**Calculated Young's modulus, band gap and elastic constant C33 of crystals that contain aluminium**

Listed below are 6 crystals that contain aluminium together with their Young's modulus, band gap and elastic constant C33. All values were calculated with HSE12s using the unnamed plane-wave code.

```
crystal	structure	Young's modulus (GPa)	band gap (eV)	C33 (GPa)
AlGaCu2O4	R-3m	193.7	3.26	564.59
AlGaAg2O4	R-3m	152.4	2.69	497.20
AlGaAu2O4	R-3m	195.4	1.59	524.46
Al4Co2RhRu	I4/mmm	363.3	0.00	415.53
Al4Co2AgRu	I4/mmm	279.1	0.00	273.62
Al3NiAg2	P4/mmm	106.7	0.00	112.80
```

Among the listed crystals, the elastic constant C33 is highest for AlGaCu2O4, at 564.59 GPa, and lowest for Al3NiAg2, at 112.80 GPa. When the crystals are compared by elastic constant C33, those with the higher values are mostly found to have a larger band gap too. An exception is found for AlGaAu2O4 and AlGaAg2O4: the elastic constant C33 of AlGaAu2O4 is higher (524.46 GPa against 497.20 GPa), yet its band gap is smaller (1.59 eV against 2.69 eV).